**Computed values of surface energy and mean nearest-neighbour distance for films that contain silicon**

Calculations with MACE-MPA-0 in MACE give the surface energy and mean nearest-neighbour distance listed below for 8 films that contain silicon.

```
crystal         crystal structure   film  surface energy (J/m²)  mean nearest-neighbour distance (Å)
WSiGe(010)                     Cm  4.6 Å                   1.47                                2.547
CaPd2Si2(100)              I4/mmm  8.3 Å                   1.02                                2.545
LaIrSi3(100)                 I4mm  8.6 Å                   1.21                                2.536
LaCoSi(100)                P4/nmm  4.0 Å                   1.19                                2.441
CoNi3Si2(010)              P2_1/m  3.7 Å                   2.01                                2.395
TiNiSi4(11-20)               R-3m  7.3 Å                   1.52                                2.350
ZrCoNiSi2(100)              I-4m2  3.7 Å                   2.11                                2.340
CdSiN2(11-20)                 R3m  6.3 Å                   0.47                                1.827
```

There is no clear tendency linking the mean nearest-neighbour distance to the surface energy here. Among the crystals listed, 3 contain nickel. Their mean surface energy is 1.88 J/m², compared with 1.07 J/m² for the rest. The surface energy is highest for ZrCoNiSi2(100), at 2.11 J/m², and lowest for CdSiN2(11-20), at 0.47 J/m².